# Minimum direct gaps across crystals that contain oxygen

This table holds calculated values of the minimum direct gaps for 15 crystals that contain oxygen. The calculations were done in VASP at the B3PW91 level. Before these calculations, the structures were relaxed with a different method, HSE06. Unlike the other columns, the mean atomic mass needs no calculation of the crystal. The formula fixes it.

| crystal | structure | minimum direct gap (eV) | mean atomic mass (u) |
|---|---|---|---|
| Al3Si5N9O | Pbcm | 3.375 | 20 |
| Al2O3 | R-3c | 8.445 | 20 |
| MgVPO6 | Cm | 4.226 | 22 |
| Ca2SiO4 | I4/mmm | 7.239 | 25 |
| MgNbVO6 | Cm | 4.469 | 29 |
| Zr2TiSiO8 | Cmm2 | 4.135 | 32 |
| MgVSbO6 | Cm | 3.797 | 33 |
| BaTiAl2O6 | R32 | 3.384 | 34 |
| BaZrAl2O6 | R32 | 4.918 | 38 |
| MgTaVO6 | Cm | 4.324 | 39 |
| Lu3Si5N9O | Pbcm | 4.855 | 45 |
| BaHfAl2O6 | R32 | 5.048 | 47 |
| BaMoO4 | I4_1/a | 6.009 | 50 |
| InCuO2 | R-3m | 2.906 | 53 |
| BaCu2O2 | I4_1/amd | 3.050 | 59 |

- Among these crystals, Al2O3 has the largest minimum direct gap, at 8.445 eV, and InCuO2 the smallest minimum direct gap, at 2.906 eV.
- For this set of crystals, the minimum direct gap and the mean atomic mass vary without any clear link between them.
- For BaTiAl2O6 3.384 eV, BaZrAl2O6 4.918 eV, BaHfAl2O6 5.048 eV, which differ only in one element from the same group, the minimum direct gap increases from each crystal to the next.